Table of computed densities of states near the Fermi level for crystals that contain aluminium

Below we give the densities of states near the Fermi level for 15 crystals that contain aluminium, as calculated with r2SCAN in the unnamed code. The crystal structures come from a prior relaxation with PBEsol. The mean atomic mass column reflects the composition only and is not a result of the calculations.

| crystal | DOS within 0.2 eV of the Fermi level (states/eV per atom) | mean atomic mass (u) |
|---|---|---|
| AlGa3Sb2N2 (Cm) | 0.16 | 63.46 |
| AlB2AsP2 (P3m1) | 0.20 | 30.91 |
| AlCdIr4B4 (C2/m) | 0.22 | 95.15 |
| AlIn4Sb2N3 (Cm) | 0.23 | 77.18 |
| Al4Cu (Ccce) | 0.30 | 34.29 |
| MnAl2Co (P4/mmm) | 0.34 | 41.96 |
| AlCo (CsCl type) | 0.36 | 42.96 |
| TiTaAl4 (Amm2) | 0.38 | 56.12 |
| Al3Ni2Cu3 (P4mm) | 0.38 | 48.62 |
| Al5Co2Ni3 (Cmmm) | 0.42 | 42.89 |
| Al4NiIr2Ru (R-3m) | 0.44 | 81.52 |
| Ti2AlN (P6_3/mmc) | 0.45 | 34.18 |
| YMnAl (P4/nmm) | 0.52 | 56.94 |
| TiAlCoPt (P4mm) | 0.76 | 82.22 |
| AlFe (CsCl type) | 1.02 | 41.41 |

In this set, the density of states near the Fermi level does not follow the mean atomic mass in any evident way.